**Calculated minimum direct gap, ionisation energy, mean nearest-neighbour distance and electron affinity of films with (001) faces that contain sulfur**

The table lists the minimum direct gap, ionisation energy, mean nearest-neighbour distance and electron affinity of 9 films with (001) faces that contain sulfur, as calculated with LDA in VASP.

```
crystal        crystal structure                     film  minimum direct gap (eV)  ionisation energy (eV)  mean nearest-neighbour distance (Å)  electron affinity (eV)
SrCa2S3(001)                   –   9 Å, Ca at the surface                    2.319                    5.26                                2.826                   2.977
SrPb2S3(001)                   –   9 Å, Pb at the surface                    0.956                    4.71                                2.848                   3.758
CdS(001)               rock salt                   10.8 Å                    1.489                    5.35                                2.628                   5.175
Sn2Pb3S5(001)                  –  15 Å, Sn at the surface                    0.466                    4.73                                2.748                   4.263
Ba2SrS3(001)                   –   9 Å, Ba at the surface                    1.724                    3.76                                2.953                   2.031
SrS(001)                       –   9 Å, Sr at the surface                    2.245                    4.71                                2.927                   2.466
Si5S2O8(001)                   –    9 Å, S at the surface                    2.806                    7.20                                1.655                   4.441
PbS(001)               rock salt                    5.9 Å                    1.472                    4.58                                2.646                   3.104
Mg2SO(001)                     –    8 Å, S at the surface                    1.095                    4.67                                2.116                   4.261
```

The smallest mean nearest-neighbour distance was calculated for Si5S2O8(001) and the largest for Ba2SrS3(001), with values of 1.655 Å and 2.953 Å respectively. Where the electron affinity is larger, the mean nearest-neighbour distance is mostly smaller. Against the trend, a larger electron affinity is found for SrPb2S3(001) than for SrCa2S3(001) (3.758 eV and 2.977 eV), whereas the mean nearest-neighbour distance of SrPb2S3(001) is larger: 2.848 Å, compared with 2.826 Å.